Computed maximum atomic spin moment and formation energy for crystals that contain manganese

For 6 crystals that contain manganese, the table lists maximum atomic spin moment and formation energy. These are calculated values, obtained with PBEsol in Quantum ESPRESSO 7.5. Unlike the other values, the mean atomic mass does not depend on the calculations, only on the formula. Calculations of this kind can't tell us whether all of these crystals can actually be made, and some of them exist only on paper.

| crystal | mean atomic mass (u) | max. spin moment of an atom (μB) | formation energy (eV/atom) |
|---|---|---|---|
| Mg4MnO5 (I4/mmm) | 23.22 | 3.9 | −2.462 |
| Li2Ta3MnO8 (R3m) | 52.83 | 3.6 | −2.354 |
| TiMnGa2 (Pmmm) | 60.56 | 2.5 | −0.282 |
| ScZrMnCo (P4mm) | 62.51 | 1.1 | −0.156 |
| Mn2Fe2Ni11Pd (Amm2) | 60.85 | 3.2 | −0.088 |
| MnZn4 (Im-3m) | 63.29 | 2.7 | 0.394 |

The table suggests that the maximum atomic spin moment tends to be smaller in crystals whose mean atomic mass is higher, at least as a rule. Mn2Fe2Ni11Pd goes against this: its mean atomic mass is higher than that of TiMnGa2 (60.85 u against 60.56 u), yet its maximum atomic spin moment is larger (3.2 μB against 2.5 μB). Compare ScZrMnCo and MnZn4: nearly equal in mean atomic mass (62.51 u, 63.29 u), yet clearly apart in maximum atomic spin moment (1.1 μB, 2.7 μB).